I calculated the elastic constant C11 and elastic constant C12 of 15 crystals that contain sodium with PET-OMAD-S, using UPET, and collected the results in the table below.

```
crystal,structure,C11 (GPa),C12 (GPa)
NaNbO2,P6_3/mmc,332.69,114
NaSb3O9,P6/mmm,275.42,99
Na2BeSnSe4,I-42m,43.50,40
Na2LiCuSe2,P-6m2,97.63,39
NaHgP,P6_3mc,99.76,35
NaCdP,P6_3mc,95.18,33
NaInS2,I-42d,55.18,28
Cs2NaScF6,Fm-3m,60.65,27
Cs2NaInF6,Fm-3m,62.26,25
Na2InPb,F-43m,22.20,24
Rb2NaInF6,Fm-3m,76.04,21
NaLiLa2Se4,P4/mmm,93.61,20
Na2HgCl3,P-3m1,42.67,19
Na4MgCu,I422,19.13,13
Na2Se,Pn-3m,13.98,11
```

I find the highest elastic constant C12 for NaNbO2 (114 GPa) and the lowest elastic constant C12 for Na2Se (11 GPa). Crystals with a higher elastic constant C12 mostly have a higher elastic constant C11 as well. This does not hold for Na2BeSnSe4 and NaLiLa2Se4: Na2BeSnSe4 has the higher elastic constant C12 of the two, 40 GPa against 20 GPa, and still the lower elastic constant C11, 43.50 GPa against 93.61 GPa.